Listed below are the elastic constant C11 and elastic constant C13 of 14 crystals that contain antimony. All values were calculated at the PBE level, with the unnamed plane-wave code used throughout.

```
crystal        structure  C11 (GPa)  C13 (GPa)
Ga7Sb3As4             R3        100       24.2
Al2GaSb2As          P3m1         99       25.4
LaMgBiSb          P4/nmm         74       32.9
Li2MgSb           P4/mmm         93       11.6
Al6BiSb5           P-4m2         90       34.4
Al4In4SbAs3P4        R3m        112       31.1
KBa4Sb3O          I4/mcm         48       15.5
K4TaSbO6              P3         73        1.5
GaBSbAs             P3m1        122       33.6
B6Sb                R-3m        376       48.7
InBSbP               R3m        130       30.6
InSb            wurtzite         64       18.5
Li2TaSbO6             R3        251       89.6
Sr3LiSbO6           R-3c        157       39.6
```

The elastic constant C13 and the elastic constant C11 are found to rise together in most cases. A departure from this tendency is seen for LaMgBiSb and Ga7Sb3As4. Although the elastic constant C13 of LaMgBiSb (32.9 GPa) is higher than that of Ga7Sb3As4 (24.2 GPa), its elastic constant C11 is lower, at 74 GPa against 100 GPa. Averaged over the 3 crystals that contain boron, the elastic constant C11 is 209 GPa. For the remaining crystals, the average is 106 GPa.